For 12 manganese-doped crystals that contain tungsten, the substitution energy and density of states near the Fermi level given in the table were obtained from PBEsol calculations performed with VASP 6.6.1.

```
crystal	crystal structure	defect	substitution energy (eV)	DOS within 0.4 eV of the Fermi level (states/eV per atom)
TiW	Cmmm	Mn-doped, cell of 32 atoms	-0.270	1.16
ReW6	C2/m	Mn-doped, cell of 28 atoms	0.048	0.60
CrWSi4	C2/m	Mn-doped, cell of 36 atoms	0.198	0.20
Nb2W2CN3	Pm	Mn-doped, cell of 24 atoms	0.397	0.20
W3MoSi8	P2/m	Mn-doped, cell of 24 atoms	0.435	0.18
Ti3WSi4	Pmm2	Mn-doped, cell of 32 atoms	0.563	0.57
CoWSi4	P4/mmm	Mn-doped, cell of 24 atoms	0.569	0.24
WMo2	C2/m	Mn-doped, cell of 36 atoms	0.617	0.62
W4Mo	Fmmm	Mn-doped, cell of 35 atoms	0.625	0.56
W	bcc	Mn-doped, cell of 32 atoms	0.644	0.51
TiWN2	P-6m2	Mn-doped, cell of 36 atoms	1.102	0.32
Ti3Al8W	Amm2	Mn-doped, cell of 36 atoms	1.245	0.54
```

Of all entries, Mn-doped Ti3Al8W shows the highest substitution energy, 1.245 eV, and Mn-doped TiW the lowest, -0.270 eV. The substitution energy does not follow the density of states near the Fermi level in any evident way across this set.

Defect energies are for neutral defects and for atoms exchanged with the pure elements.